**Surface energy and ionisation energy of films that contain gallium: calculated values**

Listed below are 11 films that contain gallium with their surface energy and ionisation energy, calculated in VASP at the PBEsol level.

```
crystal,crystal structure,film,surface energy (J/m²),ionisation energy (eV)
GaIn2BiSb2(010),Imm2,9.2 Å,0.436,4.3
GaSb(11-20),wurtzite,12.9 Å,0.493,4.6
Ga2InSbAs2(11-20),P3m1,8.4 Å,0.534,4.8
GaCuO2(11-20),P6_3/mmc,7.4 Å,1.093,4.8
Ga2InAs2P(11-20),P3m1,6.1 Å,0.651,5.1
ScGaO3(10-10),P6_3/mmc,8.6 Å,0.888,5.3
GaIn2P3(11-20),P3m1,6.1 Å,0.735,5.3
Al2GaAsP2(010),Imm2,11.7 Å,1.016,5.3
Al3Ga2As3P2(010),Cm,7.9 Å,0.807,5.4
Zn2GaPN4(100),I-4,11.1 Å,2.808,6.2
LiGaPb2O6(10-10),P-31m,18.7 Å,1.211,6.4
```

The surface energy is highest for Zn2GaPN4(100), at 2.808 J/m², and lowest for GaIn2BiSb2(010), at 0.436 J/m². Ordering the crystals by surface energy shows that the ionisation energy is generally higher where the surface energy is higher. GaCuO2(11-20) and GaIn2P3(11-20) depart from this tendency. The surface energy of GaCuO2(11-20) is higher (1.093 J/m² against 0.735 J/m²), but its ionisation energy is lower (4.8 eV against 5.3 eV). Averaged over the 3 crystals that contain antimony, the surface energy is 0.488 J/m². For the remaining crystals it is 1.151 J/m².